**Lattice parameter a, effective electron mass, lattice parameter b and minimum optical phonon frequency of crystals of space group Pmmm that contain oxygen**

Here you find 11 crystals of space group Pmmm that contain oxygen with their lattice parameter a, effective electron mass, lattice parameter b and minimum optical phonon frequency, all calculated with PBE using VASP 6.6.1.

| crystal | a (Å) | electron mass (mₑ) | b (Å) | min. optical phonon at Γ (cm⁻¹) |
|---|---|---|---|---|
| ZrGeO4 | 3.10 | 0.3 | 6.6783 | 39.1 |
| HfGeO4 | 3.08 | 0.3 | 6.6337 | 58.0 |
| SiGeSn2O8 | 3.03 | 0.2 | 6.4241 | −72.1 |
| HfSiGe2O8 | 2.94 | 0.3 | 6.3677 | 88.8 |
| BaSrZrHfO6 | 4.18 | 0.5 | 5.9164 | −91.6 |
| BaSrHfSnO6 | 4.17 | 0.3 | 5.8552 | −67.8 |
| BaSrTiSnO6 | 4.08 | 0.4 | 5.7298 | −261.2 |
| SrHfTiPbO6 | 4.08 | 0.8 | 5.6999 | −256.3 |
| SrMgHfTiO6 | 4.02 | 0.4 | 5.6337 | −246.6 |
| KNaNbSbO6 | 4.00 | 0.3 | 5.6314 | −138.6 |
| Mg3ZnO4 | 3.02 | 0.3 | 4.2678 | 144.7 |

The highest minimum optical phonon frequency in the table belongs to Mg3ZnO4 (144.7 cm⁻¹), the lowest to BaSrTiSnO6 (−261.2 cm⁻¹). A larger lattice parameter a tends to come with a lower minimum optical phonon frequency here, although the pattern is not strict. Among the exceptions I count BaSrHfSnO6 and SrMgHfTiO6. Here the crystal with the larger lattice parameter a, BaSrHfSnO6 (4.17 Å against 4.02 Å), has the higher minimum optical phonon frequency (−67.8 cm⁻¹ against −246.6 cm⁻¹). In the table of phonon frequencies, a negative entry stands for an imaginary frequency. When I see one, I take it to mean that the structure is not stable in this form.